### Table of transverse speed of sound and minimum direct gap for crystals that contain aluminium

The table lists the transverse speed of sound and minimum direct gap of 8 crystals that contain aluminium, calculated with r2SCAN+D3(BJ) in GPAW.

| crystal | transverse speed of sound (km/s) | minimum direct gap (eV) |
|---|---|---|
| AlIn3Sb4 (Pmm2) | 2.2 | 0.61 |
| AlIn3As4 (Pmm2) | 2.5 | 0.69 |
| AlGa2Sb3 (I-4m2) | 2.6 | 0.89 |
| AlGaInAs3 (P3m1) | 2.8 | 0.47 |
| AlGaSbAs (Pmm2) | 2.9 | 0.76 |
| AlGa2As3 (I-4m2) | 3.1 | 1.47 |
| AlGaSbP (Pmm2) | 3.1 | 0.78 |
| AlBAs2 (R3m) | 3.9 | 0.92 |

As a rule, though not always, a larger minimum direct gap comes with a higher transverse speed of sound. The tendency does not hold for AlIn3As4 and AlGaInAs3. Although AlIn3As4 has a larger minimum direct gap (0.69 eV, against 0.47 eV for AlGaInAs3), its transverse speed of sound of 2.5 km/s is lower than the 2.8 km/s of AlGaInAs3. The same departure is seen for AlGa2Sb3 relative to AlGaSbAs, where AlGa2Sb3 has the larger minimum direct gap (0.89 eV against 0.76 eV) and yet a transverse speed of sound that is lower (2.6 km/s versus 2.9 km/s).